Crystals that contain tungsten, density and volume per atom

For 18 crystals that contain tungsten, density and volume per atom were calculated with r2SCAN in GPAW, and the table gives the results. Unlike the other columns, mean atomic mass is taken from the formula, not calculated.

| crystal | structure | mean atomic mass (u) | density (g/cm³) | volume per atom (Å³) |
|---|---|---|---|---|
| WB4 | Immm | 45 | 8.856 | 8.52 |
| W2Mo5N7 | P-6m2 | 68 | 11.079 | 10.12 |
| HfW2MoN4 | P-3m1 | 87 | 13.893 | 10.43 |
| Ta4WC5 | R-3m | 97 | 14.665 | 10.96 |
| VWSi2C4 | P3m1 | 42 | 6.300 | 11.17 |
| Ti2TaWN2 | P4mm | 81 | 10.986 | 12.31 |
| CrWO6 | P4/mmm | 41 | 5.416 | 12.72 |
| W2Mo2Si7Ge | P4mm | 69 | 8.402 | 13.65 |
| Pd3Rh5W | Imm2 | 113 | 13.041 | 14.40 |
| RuW | P4/nmm | 142 | 15.894 | 14.88 |
| HfWSi4 | Amm2 | 79 | 8.716 | 15.07 |
| WMo2 | CdI2 type | 125 | 13.180 | 15.78 |
| BaWMoPbO8 | I-4 | 63 | 6.548 | 15.90 |
| NbWSi2 | R-3m | 83 | 8.478 | 16.30 |
| TaNb2Al2W3 | C2 | 122 | 12.346 | 16.35 |
| WSO2 | P4/mmm | 62 | 6.082 | 16.92 |
| Ta6WGe7 | C2/m | 127 | 12.002 | 17.57 |
| TaNbWMoAs8 | Cm | 96 | 9.075 | 17.58 |

A higher mean atomic mass tends to go with a higher density, though not without exceptions. NbWSi2 and W2Mo5N7 go against this tendency. The mean atomic mass of NbWSi2 is 83 u and that of W2Mo5N7 is 68 u, but the density of NbWSi2, 8.478 g/cm³, is lower than that of W2Mo5N7, 11.079 g/cm³. More room per atom explains why NbWSi2 is less dense than W2Mo5N7 even with heavier atoms. Its volume per atom is 16.30 Å³, against 10.12 Å³ for W2Mo5N7. Ta6WGe7 and HfW2MoN4 are also an exception: Ta6WGe7 has the higher mean atomic mass (127 u against 87 u), yet its density is lower (12.002 g/cm³ against 13.893 g/cm³). Although the atoms of Ta6WGe7 are heavier than those of HfW2MoN4, Ta6WGe7 is less dense. The reason is the volume per atom, 17.57 Å³ for Ta6WGe7 against 10.43 Å³ for HfW2MoN4.